Surface energy and mean nearest-neighbour distance for a set of films that contain copper

For 8 films that contain copper, surface energy and mean nearest-neighbour distance were calculated with VASP at the PBE level, and the results are collected below.

| crystal | crystal structure | film | surface energy (J/m²) | mean nearest-neighbour distance (Å) |
|---|---|---|---|---|
| Sr2CuO3(001) | Immm | 12.7 Å | 0.575 | 2.158 |
| CuAgAs2S2(100) | Pmn2_1 | 7.8 Å | 0.316 | 2.298 |
| CoCuSi2(010) | Pmn2_1 | 15.6 Å | 1.689 | 2.309 |
| Cu3Ag2BrCl4(11-20) | R3m | 7.9 Å | -0.042 | 2.343 |
| NiCu(110) | C2/m | 4.8 Å | 2.031 | 2.407 |
| AlCuAg(11-20) | R3m | 5.7 Å | 0.992 | 2.519 |
| AlInCu(110) | half-Heusler | 10.8 Å | 0.822 | 2.622 |
| Mg2CuAgAs2(001) | P-4m2 | 6.6 Å | 0.506 | 2.816 |

For mean nearest-neighbour distance, the range runs from 2.158 Å for Sr2CuO3(001) up to 2.816 Å for Mg2CuAgAs2(001). As far as this table goes, knowing the surface energy says little about the mean nearest-neighbour distance.